## Density and formation energy of crystals of space group C2/m that contain copper

For 9 crystals of space group C2/m that contain copper, the density and formation energy were calculated with PBEsol using GPAW 26.7.0. The values are given below.

| crystal | density (g/cm³) | formation energy (eV/atom) |
|---|---|---|
| Al6Cu | 3.463 | -0.028 |
| ScIn2Cu3O6 | 5.821 | -1.552 |
| Y2Cu3BiO6 | 5.960 | -1.893 |
| In6CuAg | 7.751 | 0.049 |
| In4Cu | 7.844 | 0.071 |
| ZnCu6 | 9.052 | -0.035 |
| InCu2 | 9.073 | 0.037 |
| Cu5PtSn6 | 9.117 | -0.169 |
| Ta4Co7Cu | 13.401 | -0.204 |

When formation energy is compared with density, no clear pattern is found for these crystals.